Calculated energy above the bulk, mean nearest-neighbour distance and maximum atomic spin moment of 6 sheets that contain iron. Method PBE+D3(BJ), program GPAW.

| crystal | form | energy above the bulk (J/m²) | mean nearest-neighbour distance (Å) | max. spin moment of an atom (μB) |
|---|---|---|---|---|
| Fe2AsCl | 3 layers | 0.410 | 2.43 | 2.3 |
| FeCoO4 | 2 layers | 0.299 | 1.88 | 2.0 |
| FeTe | 2 layers | 0.623 | 2.56 | 2.0 |
| Fe2TeSe | 2 layers | 0.574 | 2.44 | 1.8 |
| Fe2AsI | 4 layers | 0.692 | 2.49 | 2.4 |
| Fe2PBr | 3 layers | 0.561 | 2.35 | 2.3 |

Mean nearest-neighbour distance is largest for FeTe (2.56 Å) and smallest for FeCoO4 (1.88 Å). Mostly, a crystal with a higher energy above the bulk also has a larger mean nearest-neighbour distance. An exception is Fe2AsI: its energy above the bulk is higher than that of FeTe (0.692 J/m² against 0.623 J/m²), yet its mean nearest-neighbour distance is smaller (2.49 Å against 2.56 Å).